**Iridium vacancies in crystals that contain iridium: density of states near the Fermi level, maximum shift of a host atom, outward shift of the neighbours and defect formation energy**

Values of density of states near the Fermi level, maximum shift of a host atom, outward shift of the neighbours and defect formation energy are given for 15 iridium vacancies in crystals that contain iridium. All were obtained from PBEsol calculations performed with the unnamed plane-wave code.

```
crystal,crystal structure,defect,DOS within 0.4 eV of the Fermi level (states/eV per atom),max. shift of a host atom (Å),mean outward shift of neighbours (Å),defect formation energy (eV)
TiIr2WO8,Immm,"Ir vacancy, cell of 23 atoms",0.37,0.25,0.174,0.58
IrBiO4,C2/c,"Ir vacancy, cell of 35 atoms",0.52,0.40,0.162,5.38
Sc4Ir7Si6,Im-3m,"Ir vacancy (6-fold site), cell of 33 atoms",0.48,0.06,0.059,5.50
Nb3Ir,Pm-3n,"Ir vacancy, cell of 31 atoms",0.86,0.02,0.011,3.53
TaCo4Ir,F-43m,"Ir vacancy, cell of 23 atoms",1.37,0.01,-0.002,3.18
IrMo,R-3m,"Ir vacancy, cell of 31 atoms",0.86,0.03,-0.009,3.49
LaIr3Ge2,P6/mmm,"Ir vacancy, cell of 35 atoms",0.40,0.12,-0.010,1.46
PaIr3,P4/mmm,"Ir vacancy (site 1 of 2), +2.4% biaxial strain in the (001) plane, cell of 31 atoms",0.62,0.10,-0.019,2.24
VIr3,I4/mmm,"Ir vacancy (site 1 of 2), cell of 31 atoms",0.86,0.05,-0.028,3.24
CuIr,R-3m,"Ir vacancy, cell of 31 atoms",0.98,0.07,-0.031,1.99
Pt7Ir,Cmmm,"Ir vacancy, cell of 31 atoms",1.44,0.06,-0.034,0.85
AgIrSi2,Pmn2_1,"Ir vacancy, cell of 31 atoms",0.32,0.32,-0.046,1.80
ThIr2Si2,P4/nmm,"Ir vacancy (4-fold site), cell of 29 atoms",0.54,0.09,-0.060,2.78
Pd2PtIrSi4,Pm,"Ir vacancy, cell of 31 atoms",0.22,0.18,-0.070,2.44
Zr2PtIr3Si4,P-4m2,"Ir vacancy (5-fold site), cell of 39 atoms",0.39,0.28,-0.253,2.31
```

Crystals with a higher density of states near the Fermi level generally have a smaller maximum shift of a host atom. Although the Ir vacancy in IrBiO4 has a higher density of states near the Fermi level than the Ir vacancy in Pd2PtIrSi4 (0.52 states/eV per atom and 0.22 states/eV per atom), its maximum shift of a host atom of 0.40 Å is larger than the 0.18 Å of the Ir vacancy in Pd2PtIrSi4.

All defects are neutral, and their energies refer to atoms exchanged with the pure elements.